In this exercise we look at 10 crystals of space group I4/mmm that contain germanium. Their minimum optical phonon frequency, lattice parameter a and basal-plane Drude plasma energy were calculated with PBEsol, using the unnamed plane-wave code, and are listed in the table. One column is not a calculated result: the mean atomic mass, which is fixed by the formula.

| crystal | min. optical phonon at Γ (cm⁻¹) | mean atomic mass (u) | a (Å) | basal-plane Drude plasma energy (eV) |
|---|---|---|---|---|
| TiVGe | 132.43 | 57.1 | 3.56 | 4.0 |
| TiGe3 | 47.72 | 66.4 | 3.81 | 6.1 |
| ZrTiGe | 104.98 | 70.6 | 3.81 | 4.5 |
| TiMoGe | 120.38 | 72.1 | 3.71 | 4.3 |
| SrGe4 | 60.77 | 75.6 | 4.88 | 7.6 |
| NbGe3 | 57.50 | 77.7 | 3.85 | 6.2 |
| Ru2Ge3 | 101.56 | 84.0 | 3.18 | 4.7 |
| LaRu2Ge2 | 104.82 | 97.3 | 4.27 | 3.2 |
| TiTaGe | 116.00 | 100.5 | 3.76 | 4.4 |
| W2Ge3 | 90.49 | 117.1 | 3.24 | 4.8 |

SrGe4 has the highest basal-plane Drude plasma energy in the table, 7.6 eV, and LaRu2Ge2 the lowest, 3.2 eV. A higher minimum optical phonon frequency mostly goes with a lower basal-plane Drude plasma energy in this table. Compare TiMoGe with LaRu2Ge2. The minimum optical phonon frequency of TiMoGe is higher (120.38 cm⁻¹ against 104.82 cm⁻¹), while its basal-plane Drude plasma energy is higher (4.3 eV against 3.2 eV).